# Change in volume per atom and distance to the site's neighbours for point defects in crystals that contain bismuth

This page gathers change in volume per atom and distance to the site's neighbours for 11 point defects in crystals that contain bismuth. None of these numbers are measured. They come from PBE+D3(BJ) calculations run in the unnamed code.

```
crystal      crystal structure                                                               defect  change in volume (%)  mean distance to neighbours (Å)
PdBi2                   I4/mmm  Sb-doped, −1.2% biaxial strain in the (001) plane, cell of 27 atoms                 -0.40                           3.3256
Bi8TeSe3                  P3m1                                           Sb-doped, cell of 48 atoms                 -0.28                           3.2222
BiSb3Te5Se                 R3m                                           Pb-doped, cell of 40 atoms                 -0.56                           3.1642
Bi3SbTe5Se                  P1                                           Pb-doped, cell of 30 atoms                 -0.78                           3.1532
BiSbTe2Se                   Cm                                           Pb-doped, cell of 30 atoms                 -0.39                           3.1470
Bi3SbTe3Se3                 Cm                                           Pb-doped, cell of 30 atoms                 -0.35                           3.1207
Bi3SbTe6                   R3m                                                             16.7% Sn                 -1.37                           3.0982
BiI                       C2/m                                                               25% Te                 -4.67                           2.9665
MnBi2Te2Se2                 Cm                                           As-doped, cell of 28 atoms                 -1.00                           2.8224
BiSbTeSe2                  R3m                                           As-doped, cell of 35 atoms                 -1.44                           2.7408
Bi3Te2S                  P-3m1                                            O-doped, cell of 36 atoms                 -1.75                           2.3348
```

The largest change in volume per atom in the table belongs to Sb-doped Bi8TeSe3 (-0.28 %). The smallest change in volume per atom belongs to BiI with 25% Te (-4.67 %). Crystals with a larger change in volume per atom tend to have a larger distance to the site's neighbours as well, though not in every case. Compare Pb-doped Bi3SbTe3Se3 with Pb-doped BiSb3Te5Se: Pb-doped Bi3SbTe3Se3 has a larger change in volume per atom (-0.35 % versus -0.56 %), and still its distance to the site's neighbours of 3.1207 Å is smaller than the 3.1642 Å of Pb-doped BiSb3Te5Se. Averaged over the 7 crystals that contain selenium, the change in volume per atom is -0.69 %, compared with -2.05 % for the rest.